# Density, volume per atom and band gap of crystals that contain nitrogen

For 14 crystals that contain nitrogen we compute the density, volume per atom and band gap with LDA, using CP2K, and collect the results in the table below. Such calculations do not establish that all of these crystals can be made, and some of them have so far appeared only on paper.

\begin{tabular}{lrrrr}
\hline
crystal & structure & density (g/cm³) & volume per atom (Å³) & band gap (eV) \\
\hline
Y2InN3 & Pmmm & 6.87 & 13.479 & 0.5 \\
Y2ScInN4 & Cm & 6.37 & 12.818 & 0.8 \\
ZrTi2N3 & Immm & 6.36 & 9.968 & 0.0 \\
Al2InN3 & I4/mmm & 5.96 & 9.783 & 2.0 \\
AlIn2AsN2 & Cm & 5.83 & 17.057 & 0.0 \\
Al2Ga4As3N3 & P3m1 & 5.20 & 15.959 & 0.0 \\
CsYCdN2 & P-4m2 & 5.17 & 23.279 & 0.2 \\
AlGa2BN4 & R3m & 5.04 & 9.598 & 2.9 \\
Y2ScAl2N5 & C2/m & 5.04 & 11.434 & 0.7 \\
AlGaB2N4 & P-42m & 4.50 & 8.034 & 3.4 \\
SnCN2 & R-3m & 4.29 & 15.349 & 0.2 \\
AlGaPN & Pmn2\_1 & 3.96 & 14.848 & 0.0 \\
ScAl3N4 & P-43m & 3.41 & 11.071 & 3.2 \\
InB7N8 & Cmm2 & 3.29 & 9.557 & 2.4 \\
\hline
\end{tabular}

The volume per atom spans a range from 8.034 Å³ for AlGaB2N4 to 23.279 Å³ for CsYCdN2. A larger band gap tends to go with a smaller volume per atom in this table. Compare Y2InN3 with ZrTi2N3. The band gap of Y2InN3 is larger (0.5 eV against 0.0 eV), while its volume per atom is larger (13.479 Å³ against 9.968 Å³). The mean volume per atom is 9.063 Å³ among the 3 crystals that contain boron and 14.095 Å³ among the others.